**Calculated energy above the bulk, mean nearest-neighbour distance and density of states near the Fermi level of sheets that contain hafnium**

The table lists the energy above the bulk, mean nearest-neighbour distance and density of states near the Fermi level of 18 sheets that contain hafnium. All values were calculated with rev-vdW-DF2 in VASP 6.6.1.

```
crystal	form	energy above the bulk (J/m²)	mean nearest-neighbour distance (Å)	DOS within 0.2 eV of the Fermi level (states/eV per atom)
HfTaTe2S2	2 layers	0.4	2.5996	0.521
HfTeS	single layer	0.3	2.6441	0.150
HfTeSe	single layer	0.3	2.7412	0.255
Hf2TeSeS2	2 layers	0.3	2.6162	0.141
HfSnSe2S2	single layer	0.3	2.6154	0.201
HfTiSe2S2	single layer	0.3	2.4978	0.142
HfTe2	2 layers	0.3	2.8846	0.278
HfTaSe2S2	single layer	0.4	2.5323	0.358
HfSnSe4	2 layers	0.3	2.6926	0.257
HfPtTeSe3	2 layers	0.4	2.5848	0.272
ZrHfTaS6	single layer	0.4	2.5023	0.329
HfCrTe2S2	single layer	0.4	2.5339	0.391
HfTaTe4	4 layers	0.4	2.8259	0.510
HfPtTe2S2	2 layers	0.4	2.5440	0.257
HfVTe4	single layer	0.4	2.7728	0.547
Hf2TiSe6	2 layers	0.3	2.6130	0.160
HfNbTe2Se2	2 layers	0.4	2.6982	0.563
HfVTe2S2	2 layers	0.4	2.5471	0.629
```

HfVTe2S2 has the highest density of states near the Fermi level, with 0.629 states/eV per atom. Hf2TeSeS2 has the lowest, with 0.141 states/eV per atom. As a rule, a higher density of states near the Fermi level goes with a higher energy above the bulk in this table.

Compare HfTe2 with HfPtTe2S2. HfTe2 has a density of states near the Fermi level of 0.278 states/eV per atom, HfPtTe2S2 one of 0.257 states/eV per atom. Still, HfTe2 has a lower energy above the bulk, with 0.3 J/m² against 0.4 J/m². Averaged over the 9 crystals that contain selenium, the density of states near the Fermi level is 0.261 states/eV per atom. Averaged over the others, it is 0.401 states/eV per atom.